Crystals that contain sodium, calculated formation energy, mean nearest-neighbour distance and elastic constant C12

I calculated the formation energy, mean nearest-neighbour distance and elastic constant C12 for 9 crystals that contain sodium with PET-MAD-S 1.6, using UPET 0.3.1, and list the results below.

| crystal | structure | formation energy (eV/atom) | mean nearest-neighbour distance (Å) | C12 (GPa) |
|---|---|---|---|---|
| Na3Li2F5 | R-3m | -3.019 | 2.161 | 45 |
| Na3ICl2 | P-3m1 | -1.915 | 2.900 | 14 |
| NaSr2AsI2 | P-6m2 | -1.613 | 3.186 | 21 |
| NaSnBr2F | P4/mmm | -1.569 | 2.799 | 12 |
| Na2BrN | P-6m2 | -0.907 | 2.430 | 30 |
| Na6I3N | Fm-3m | -0.879 | 2.659 | 5 |
| NaHfCuN2 | P-4m2 | -0.699 | 2.207 | 101 |
| NaAsTe2 | P4/mbm | -0.193 | 2.940 | 15 |
| NaN3 | R-3m | -0.183 | 1.503 | 12 |

The elastic constant C12 is highest for NaHfCuN2 and lowest for Na6I3N. There is no evident tendency linking formation energy and elastic constant C12 among these entries.

I cannot tell from these calculations whether every crystal listed can be made, and some are known only on paper.